Calculated elastic constant C13, Poisson's ratio and elastic constant C11 of crystals of space group P-3m1

This table summarises the elastic constant C13, Poisson's ratio and elastic constant C11 of 15 crystals of space group P-3m1. The values are not measured but were calculated with PET-OMat-S in UPET.

| crystal | C13 (GPa) | Poisson's ratio | C11 (GPa) |
|---|---|---|---|
| Ta5AlC6 | 180.7 | 0.26 | 517.73 |
| PdRu4 | 143.3 | 0.29 | 472.23 |
| Ti3MoGe2 | 65.0 | 0.34 | 236.28 |
| Ti3Al2Mo | 73.8 | 0.33 | 219.22 |
| NaIrS2 | 36.2 | 0.28 | 166.85 |
| Nb2AlAsS4 | 39.4 | 0.31 | 145.50 |
| MgCd2Se2S | 43.6 | 0.28 | 112.29 |
| Ge3SeS2 | 44.3 | 0.25 | 100.53 |
| FeAuTe2 | 40.8 | 0.39 | 96.55 |
| SrAg2S2 | 37.4 | 0.32 | 92.06 |
| LaMg2Ge2 | 38.8 | 0.30 | 86.35 |
| Sn3SeS2 | 44.2 | 0.30 | 84.73 |
| Pb3SeS2 | 37.5 | 0.28 | 78.97 |
| Sn3TeSe2 | 34.9 | 0.28 | 73.83 |
| Rb3BrCl2 | 12.9 | 0.30 | 25.07 |

Within this set of crystals, the Poisson's ratio does not appear to depend on the elastic constant C11 in any systematic way.